Data brief on crystals of two elements: density, maximum zone-centre phonon frequency without LO shift, minimum optical phonon frequency and elastic constant C11

This brief covers 14 crystals of two elements. The density, maximum zone-centre phonon frequency without LO shift, minimum optical phonon frequency and elastic constant C11 in the table come from my PBEsol calculations in the unnamed plane-wave code.

| crystal | density (g/cm³) | max. phonon at Γ, no LO shift (cm⁻¹) | min. optical phonon at Γ (cm⁻¹) | C11 (GPa) |
|---|---|---|---|---|
| Mg3P2 (P-3m1) | 2.330 | 337.4 | 161.3 | 117.1 |
| NbAs (I4_1md) | 8.129 | 271.1 | 149.7 | 292.2 |
| ThGa12 (Fm-3m) | 6.259 | 321.8 | −73.5 | 74.3 |
| SrGe4 (I4/mmm) | 5.649 | 189.8 | 60.8 | 116.5 |
| V7Cu (I4/mmm) | 6.830 | 304.6 | 158.3 | 274.4 |
| La2Mg17 (R-3m) | 2.483 | 323.4 | 65.7 | 78.6 |
| NbPt2 (I4/mmm) | 16.770 | 176.8 | 111.5 | 303.3 |
| GeSn (wurtzite) | 5.567 | 233.2 | 36.0 | 99.8 |
| TaPd8 (I4/mmm) | 12.952 | 218.8 | 113.6 | 343.9 |
| SiGe (wurtzite) | 3.939 | 403.6 | 67.7 | 166.5 |
| Sc2N (I4_1/amd) | 3.704 | 481.2 | 202.5 | 238.3 |
| W2P3 (P-6m2) | 9.950 | 549.3 | 112.0 | 281.8 |
| In2O (Pn-3m) | 6.431 | 313.4 | −91.7 | 74.8 |
| TiNb3 (P4/mmm) | 7.874 | 236.4 | 100.6 | 224.7 |

- The elastic constant C11 and the minimum optical phonon frequency tend to rise together in this table.
- Compare NbPt2 with Mg3P2: NbPt2 has the higher elastic constant C11 (303.3 GPa versus 117.1 GPa), but a minimum optical phonon frequency (111.5 cm⁻¹) that is lower than that of Mg3P2 (161.3 cm⁻¹).
- Averaged over the 3 crystals that contain niobium, the elastic constant C11 is 273.4 GPa, against 169.6 GPa for the rest.
- TaPd8 has the highest elastic constant C11 here (343.9 GPa), while ThGa12 has the lowest (74.3 GPa).

In the phonon table, a negative frequency marks an imaginary mode. Where one appears, the structure is not stable in this form.